For this report, the density of states near the Fermi level and maximum atomic spin moment of 6 point defects in crystals that contain nickel were calculated with vdW-DF2 using SIESTA, and the results are collected in the following table. All calculations were done on structures that had previously been relaxed with PBEsol.

| crystal | crystal structure | defect | DOS within 0.4 eV of the Fermi level (states/eV per atom) | max. spin moment of an atom (μB) |
|---|---|---|---|---|
| Mn6Ni16Ge7 | Fm-3m | Pb-doped, cell of 29 atoms | 0.654 | 3.7 |
| Fe3CoNiPd | P4mm | 16.7% Al | 0.830 | 2.9 |
| Fe5Co2Ni2Pt | P4mm | 20% Au | 0.868 | 2.8 |
| FeNiPt | P3m1 | 11.1% Ga | 0.914 | 2.8 |
| InFeNi6 | P4/mmm | 16.7% Co | 0.905 | 2.7 |
| InNi3 | Cu3Au type | Ga-doped, cell of 32 atoms | 1.106 | 0.2 |

In most cases, the crystals with a higher density of states near the Fermi level are the ones whose maximum atomic spin moment is smaller, so the two properties tend to change in opposite directions. FeNiPt with 11.1% Ga does not follow this trend, however: its density of states near the Fermi level is higher than that of InFeNi6 with 16.7% Co (0.914 states/eV per atom against 0.905 states/eV per atom), yet its maximum atomic spin moment, 2.8 μB, is larger than the 2.7 μB of InFeNi6 with 16.7% Co. The two ends of the range of density of states near the Fermi level are Ga-doped InNi3, with the highest density of states near the Fermi level of 1.106 states/eV per atom, and Pb-doped Mn6Ni16Ge7, with the lowest density of states near the Fermi level of 0.654 states/eV per atom.